Density and mean nearest-neighbour distance in crystals of three elements

Here we collect the density and mean nearest-neighbour distance of 9 crystals of three elements. The values come from calculations with PBE+D3(BJ), run in VASP. The formula alone gives the mean atomic mass. No calculation is needed for it.

| crystal | density (g/cm³) | mean nearest-neighbour distance (Å) | mean atomic mass (u) |
|---|---|---|---|
| TaAlTe4 (P-6m2) | 7.678 | 2.79 | 119.7 |
| GaInTe2 (Pm) | 5.638 | 2.65 | 109.9 |
| ZrPt3Se8 (C2/m) | 8.481 | 2.55 | 109.0 |
| As2PCl (P3m1) | 4.399 | 2.53 | 54.1 |
| ReWSe4 (P-1) | 9.256 | 2.52 | 114.3 |
| Ga4TeSe3 (P3m1) | 5.193 | 2.49 | 80.4 |
| ZrIN (R-3m) | 6.227 | 2.46 | 77.4 |
| CoRuBr6 (P-31m) | 5.139 | 2.42 | 79.9 |
| Mo4SeS7 (Pm) | 5.410 | 2.41 | 57.3 |

The mean nearest-neighbour distance and the mean atomic mass tend to rise together. A larger mean nearest-neighbour distance usually goes with a higher mean atomic mass. An exception is As2PCl. Its mean nearest-neighbour distance of 2.53 Å is larger than the 2.42 Å of CoRuBr6. Its mean atomic mass of 54.1 u is lower than the 79.9 u of CoRuBr6. ZrPt3Se8 and ReWSe4 are another exception. ZrPt3Se8 has the larger mean nearest-neighbour distance, with 2.55 Å against 2.52 Å. Yet its mean atomic mass is lower than that of ReWSe4, with 109.0 u against 114.3 u.